This entry covers 11 crystals of two elements. Their elastic constant C13 and density were calculated with PET-OMat-S, using UPET.

| crystal | structure | C13 (GPa) | density (g/cm³) |
|---|---|---|---|
| AlRh | P3m1 | 80.5 | 7.46 |
| NiIr3 | P4/mmm | 212.0 | 19.35 |
| NbCu | NiAs type | 111.5 | 7.78 |
| CaSm | P4/mmm | 19.2 | 4.31 |
| Cd7Pb | P4/mmm | 31.9 | 8.47 |
| Co2Ni | I4/mmm | 135.0 | 9.04 |
| CuRh | WC type | 114.7 | 10.46 |
| CuAg | P3m1 | 76.2 | 9.49 |
| ZnSe | wurtzite | 30.2 | 5.07 |
| YGa2 | P6/mmm | 40.8 | 5.98 |
| HfSi2 | P6_422 | 71.7 | 7.97 |

- A higher density usually goes with a higher elastic constant C13 here. This is a tendency, not a strict rule.
- Cd7Pb and AlRh do not fit the tendency. The density is 8.47 g/cm³ for Cd7Pb and 7.46 g/cm³ for AlRh. The elastic constant C13 is 31.9 GPa for Cd7Pb and 80.5 GPa for AlRh, so the elastic constant C13 of Cd7Pb is lower.
- Of all entries, NiIr3 shows the highest density (19.35 g/cm³). The lowest density belongs to CaSm (4.31 g/cm³).